## Computed density and bulk modulus for crystals of two elements

The table below lists the density and bulk modulus of 7 crystals of two elements, calculated with PBEsol in the unnamed code.

```
crystal,density (g/cm³),bulk modulus (GPa)
OsRe3 (Pm-3n),21.3,389.4
VAu3 (P4/mmm),16.5,167.6
TaCo3 (Cu3Au type),12.8,273.6
TiRh7 (Fm-3m),11.7,279.0
Zn3Pt2 (P6_3/mmc),11.6,124.7
SrCd4 (I4/mmm),6.9,44.9
AlAg (P-6m2),6.8,100.1
```

As a rule, the higher the bulk modulus, the higher the density, though not without exceptions. VAu3 and TiRh7 break the rule: TiRh7 has a higher bulk modulus (279.0 GPa against 167.6 GPa) and still a lower density (11.7 g/cm³ against 16.5 g/cm³).